Debye temperature, mean nearest-neighbour distance and bulk modulus for a set of crystals of two elements

The table below gives the calculated Debye temperature, mean nearest-neighbour distance and bulk modulus of 8 crystals of two elements, obtained with SevenNet-l3i5+D3(BJ) in SevenNet.

```
crystal  structure  elastic Debye temperature (K)  mean nearest-neighbour distance (Å)  bulk modulus (GPa)
SrSe     rock salt                          237.0                               3.1096                46.5
Sc2Te3        R-3m                          190.4                               2.8611                28.4
HfS2          Pa-3                          289.0                               2.5446               105.9
CdS         P6_3mc                          186.6                               2.5404                58.3
AlAs      wurtzite                          332.7                               2.4498                73.3
HfO2      fluorite                          485.1                               2.1872               259.3
ZnO       P4_2/mnm                          332.4                               1.9572               122.7
SiO2        P3_221                          555.6                               1.6232                37.5
```

Of these crystals, SrSe has the largest mean nearest-neighbour distance, at 3.1096 Å, whilst SiO2 has the smallest mean nearest-neighbour distance, at 1.6232 Å. On the whole, the Debye temperature is lower where the mean nearest-neighbour distance is larger. One exception is SrSe, whose mean nearest-neighbour distance of 3.1096 Å is larger than the 2.5404 Å of CdS, whilst its Debye temperature, 237.0 K, is higher than 186.6 K.